# Maximum atomic spin moments of crystals that contain cadmium

The following values of the maximum atomic spin moments refer to 12 crystals that contain cadmium and were obtained from HSE06 calculations performed with the unnamed code. The crystal structures had been relaxed with PBEsol before these calculations were performed. No calculation enters the mean atomic mass, which is determined by the formula of each crystal.

```
crystal,structure,max. spin moment of an atom (μB),mean atomic mass (u)
VCdO3,P4mm,0.69,42.27
CdCu3SiSnO8,R3m,0.76,41.27
Zn4Cd3CuO8,Cm,0.76,49.39
MgCdCu2O4,Pm,0.76,40.98
SrCdRuO4,I4mm,1.09,52.16
ZnCdNi4O8,F-43m,1.14,38.61
Cd2Co3Ni3N2,P4mm,1.67,60.57
CdCoTeSe,Cm,2.37,94.48
Cd3CoO4,Pm,2.44,57.52
CdCoO2,R-3m,2.62,50.84
La2MnCdO6,R-3,2.76,54.12
Mn2CdHgS4,P3m1,4.33,68.89
```

In general, a larger maximum atomic spin moment goes together with a higher mean atomic mass in this set, although the relation is not strict. The tendency does not hold for ZnCdNi4O8 and VCdO3. With a maximum atomic spin moment of 1.14 μB, ZnCdNi4O8 exceeds VCdO3 (0.69 μB) in this respect, but its mean atomic mass of 38.61 u is lower than that of VCdO3, which is 42.27 u. With 4.33 μB, Mn2CdHgS4 shows the largest maximum atomic spin moment of the set, while VCdO3, with 0.69 μB, shows the smallest. Whether each of these crystals can actually be synthesized is not shown by such calculations. Some are known only as hypothetical structures.